### Computed lattice parameter a and density for a set of crystals of space group P4/nmm that contain copper

For 9 crystals of space group P4/nmm that contain copper, the lattice parameter a and density were calculated with AM05 using SIESTA 5.4.2. The results are given in the table below.

```
crystal   a (Å)  density (g/cm³)
ZrCuSi2  3.6793            5.807
LaCuSO   3.9609            6.338
AlCu2    3.5869            6.460
TiCu     3.0642            6.704
LaCuSeO  4.0378            7.010
ZrCu     3.2384            7.676
InCu2    3.7873            8.689
Cu2Sn    3.8606            8.786
Cu2Ag    3.5723            9.476
```

Within this table, the lattice parameter a could not be predicted from the density. The lattice parameter a ranged from 3.0642 Å for TiCu to 4.0378 Å for LaCuSeO.